### Calculated density of states near the Fermi level and maximum atomic spin moment of crystals that contain boron

Calculations with LDA in FLEUR gave the density of states near the Fermi level and maximum atomic spin moment of the 7 crystals that contain boron in this table. The structures had been relaxed beforehand with a different method, PBE.

```json
[
  {"crystal": "MnB2", "structure": "P6/mmm", "DOS within 0.2 eV of the Fermi level (states/eV per atom)": 0.3, "max. spin moment of an atom (μB)": 1.708},
  {"crystal": "VGe2B", "structure": "R3m", "DOS within 0.2 eV of the Fermi level (states/eV per atom)": 0.9, "max. spin moment of an atom (μB)": 1.886},
  {"crystal": "RuBC", "structure": "P-6m2", "DOS within 0.2 eV of the Fermi level (states/eV per atom)": 1.0, "max. spin moment of an atom (μB)": 0.000},
  {"crystal": "FeCo2NiB4", "structure": "Pm", "DOS within 0.2 eV of the Fermi level (states/eV per atom)": 0.3, "max. spin moment of an atom (μB)": 0.143},
  {"crystal": "Mn2AlB2", "structure": "Cmmm", "DOS within 0.2 eV of the Fermi level (states/eV per atom)": 0.7, "max. spin moment of an atom (μB)": 0.101},
  {"crystal": "Co2B", "structure": "I4/mcm", "DOS within 0.2 eV of the Fermi level (states/eV per atom)": 1.1, "max. spin moment of an atom (μB)": 0.897},
  {"crystal": "FeCoB2", "structure": "P2_1/m", "DOS within 0.2 eV of the Fermi level (states/eV per atom)": 0.7, "max. spin moment of an atom (μB)": 0.907}
]
```

The maximum atomic spin moment ranges from 0.000 μB for RuBC to 1.886 μB for VGe2B. No clear link between density of states near the Fermi level and maximum atomic spin moment appears in these data.